### Results for crystals that contain aluminium: minimum direct gaps

We calculated the minimum direct gaps of 8 crystals that contain aluminium with QSGW in VASP and give the results in the table. These values rest on structures relaxed earlier with HSE06. Unlike the other columns, the mean atomic mass comes from the formula, not from the calculations.

```
crystal    structure  mean atomic mass (u)  minimum direct gap (eV)
SrZrAl2O6        R32                    33                      6.4
Al2O3           R-3c                    20                     10.3
BaHfAl2O6        R32                    47                      5.6
AlBN2            R3m                    16                      6.4
ZrAl2PbO6        R32                    45                      5.2
CaZrAl2O6        R32                    28                      6.8
BaTiAl2O6        R32                    34                      4.3
BaZrAl2O6        R32                    38                      5.9
```

Crystals with a higher mean atomic mass mostly have a smaller minimum direct gap, though not in every case. This does not hold for BaHfAl2O6 against BaTiAl2O6. With 47 u its mean atomic mass is higher than the 34 u of BaTiAl2O6, but its minimum direct gap is larger: 5.6 eV compared with 4.3 eV.